## Table of surface energy, work function and band gap for films with (100) faces that contain sulfur

The table lists surface energy, work function and band gap for 7 films with (100) faces that contain sulfur, all calculated with r2SCAN in GPAW 26.7.0.

```json
[
  {"crystal": "OsS2(100)", "crystal structure": "Pnnm", "film": "4.5 Å", "surface energy (J/m²)": 2.29, "work function (eV)": 5.1, "band gap (eV)": 0.000},
  {"crystal": "FeS2(100)", "crystal structure": "Pnnm", "film": "4.4 Å", "surface energy (J/m²)": 2.08, "work function (eV)": 4.7, "band gap (eV)": 0.000},
  {"crystal": "ZrSiS(100)", "crystal structure": "P4/nmm", "film": "16.0 Å", "surface energy (J/m²)": 1.70, "work function (eV)": 4.6, "band gap (eV)": 0.000},
  {"crystal": "Pd4S(100)", "crystal structure": "P-42_1c", "film": "10.2 Å", "surface energy (J/m²)": 1.44, "work function (eV)": 4.8, "band gap (eV)": 0.000},
  {"crystal": "CdPb2S3(100)", "crystal structure": "Immm", "film": "6.0 Å", "surface energy (J/m²)": 0.75, "work function (eV)": 4.5, "band gap (eV)": 0.000},
  {"crystal": "Cd2SeS(100)", "crystal structure": "P4/nmm", "film": "10.0 Å", "surface energy (J/m²)": 0.66, "work function (eV)": 4.7, "band gap (eV)": 0.000},
  {"crystal": "SnPbTeS(100)", "crystal structure": "Pmmn", "film": "6.5 Å", "surface energy (J/m²)": 0.47, "work function (eV)": 4.1, "band gap (eV)": 0.000}
]
```

On the whole, surface energy and work function rise together. Where the surface energy is higher, the work function is mostly larger too. Compared with Pd4S(100), FeS2(100) has a higher surface energy, 2.08 J/m² against 1.44 J/m², and nevertheless a smaller work function, 4.7 eV against 4.8 eV.